Calculation record: minimum direct gaps of crystals that contain oxygen

Calculations with revPBE in GPAW gave the minimum direct gaps of 12 crystals that contain oxygen, which the table reports. Before these calculations, all structures had been relaxed with PBEsol. The mean atomic mass is taken from the formula, not calculated.

```
crystal,structure,minimum direct gap (eV),mean atomic mass (u)
Ba2TiO4,I4/mmm,2.06,55.2
ZrHfO4,P2_1/m,4.24,55.6
MgZn2O3,Imm2,1.57,33.8
YTaO4,P-4m2,2.90,55.6
Ta2O5,Pbam,3.03,63.1
Ga2O3,R-3c,3.04,37.5
ZrHfO4,Pmmn,4.28,55.6
HfZnO3,R3c,3.71,58.4
Zr3HfO8,P-4m2,4.19,48.3
TaNbO5,I4mm,1.37,50.6
Ba4ZrTiSn2O12,I4/mmm,2.29,55.9
ZrO2,I4_1/amd,3.96,41.1
```

The minimum direct gap and the mean atomic mass appear unrelated in these data. The 4 crystals that contain hafnium have a mean minimum direct gap of 4.11 eV, the others a mean of 2.53 eV.